**Crystals of space group C2/m: effective electron mass and band gap**

We now look at 7 crystals of space group C2/m. Their effective electron mass and band gap, as given below, come from LDA calculations carried out in Quantum ESPRESSO. The mean atomic mass follows from the formula and does not depend on the calculations.

```
crystal,electron mass (mₑ),band gap (eV),mean atomic mass (u)
Al2GaCu3O6,0.7,1.839,34
ScInCu2O4,0.5,1.239,44
ScGaInN3,0.2,1.467,45
La2AlGaO6,0.7,3.886,47
YScInN3,0.3,0.907,48
InCu3Rh2O6,0.7,0.802,51
La2AlGaS6,0.4,0.592,57
```

Crystals with a higher mean atomic mass mostly have a smaller band gap, although this is a tendency rather than a strict rule. Not every pair follows this. Although La2AlGaO6 has a higher mean atomic mass than ScInCu2O4 (47 u against 44 u), its band gap is larger (3.886 eV against 1.239 eV). Averaged over the 4 crystals that contain indium, the band gap is 1.104 eV, compared with 2.106 eV for the remaining crystals.